**Elastic constant C12 and density across crystals that contain silver**

Computed with PET-OMat-S (UPET): elastic constant C12 and density for 10 crystals that contain silver.

| crystal | structure | C12 (GPa) | density (g/cm³) |
|---|---|---|---|
| AgMo3 | Fm-3m | 185.7 | 10.13 |
| Co6NiAg | P-6m2 | 131.9 | 9.21 |
| AgAu7 | Fm-3m | 123.6 | 17.22 |
| AgAu2Sn | P4/mmm | 83.2 | 12.99 |
| InAgSe2 | P3m1 | 41.5 | 5.39 |
| Cu2AgN | P4/mmm | 55.9 | 6.56 |
| CeCo3Ag2 | P6/mmm | 97.0 | 8.77 |
| MgGa2AgGe2 | P3m1 | 85.9 | 5.84 |
| Zr2AgC | P6_3/mmc | 76.0 | 7.20 |
| Ni3Ag4Rh | R3m | 109.3 | 10.06 |

A higher density usually goes with a higher elastic constant C12. An exception: AgAu2Sn has a higher density than Co6NiAg (12.99 g/cm³, 9.21 g/cm³), and still its elastic constant C12 is lower (83.2 GPa, 131.9 GPa). With almost equal density (10.13 g/cm³ and 10.06 g/cm³), AgMo3 and Ni3Ag4Rh still differ clearly in elastic constant C12 (185.7 GPa and 109.3 GPa). At 185.7 GPa, the elastic constant C12 of AgMo3 is the highest here. The elastic constant C12 of InAgSe2, 41.5 GPa, is the lowest.